## Calculated ionisation energy and surface energy for films that contain indium

Here are 8 films that contain indium. For each one we give the ionisation energy and surface energy, calculated with r2SCAN in VASP 6.6.1.

```
crystal,crystal structure,film,ionisation energy (eV),surface energy (J/m²)
InAgSe2(110),I-42d,6.6 Å,5.90,0.35
GaInBiAs(11-20),R3m,8.8 Å,4.63,0.45
In3AsP2(11-20),P3m1,6.3 Å,5.33,0.70
Ga2InAs3(010),Imm2,6.2 Å,5.23,0.70
AlGaIn2P4(010),Cm,8.0 Å,5.65,0.80
Sc3AlInN5(010),Imm2,6.7 Å,4.08,1.16
NbInO4(001),P2/c,5.1 Å,7.20,1.25
ScInN2(010),Pmc2_1,18.3 Å,5.32,1.44
```

There is no clear link between the surface energy and the ionisation energy here. Among the crystals that contain arsenic, 3 in all, the mean surface energy is 0.62 J/m². Among the others it is 1.00 J/m².